The following table gives band gap, Young's modulus, elastic constant C44 and transverse speed of sound for 11 crystals with the half-Heusler structure. The values were obtained with PBE, as implemented in CP2K 2026.2.

| crystal | band gap (eV) | Young's modulus (GPa) | C44 (GPa) | transverse speed of sound (km/s) |
|---|---|---|---|---|
| CuPtSb | 0.000 | 20.7 | 12 | 0.8 |
| MgCuSb | 0.000 | 46.5 | 12 | 1.7 |
| AlGaAu | 0.000 | 74.8 | 38 | 1.8 |
| AlGaCu | 0.000 | 104.7 | 51 | 2.7 |
| YNiBi | 0.221 | 120.5 | 42 | 2.4 |
| LuNiP | 0.533 | 127.3 | 42 | 2.4 |
| TiNiSn | 0.468 | 164.8 | 62 | 3.0 |
| HfPtGe | 1.107 | 168.2 | 81 | 2.3 |
| NbRuSb | 0.336 | 173.0 | 63 | 2.7 |
| TiFeTe | 0.975 | 183.6 | 60 | 3.1 |
| CoPtSi | 0.000 | 193.2 | 55 | 2.5 |

As a tendency, the elastic constant C44 is higher for the crystals with a larger band gap. YNiBi and CoPtSi run against this tendency. The band gap is 0.221 eV for YNiBi and 0.000 eV for CoPtSi, but the elastic constant C44 of YNiBi, 42 GPa, is lower than that of CoPtSi, 55 GPa. The mean band gap is 0.000 eV for the 3 crystals that contain copper and 0.455 eV for all others.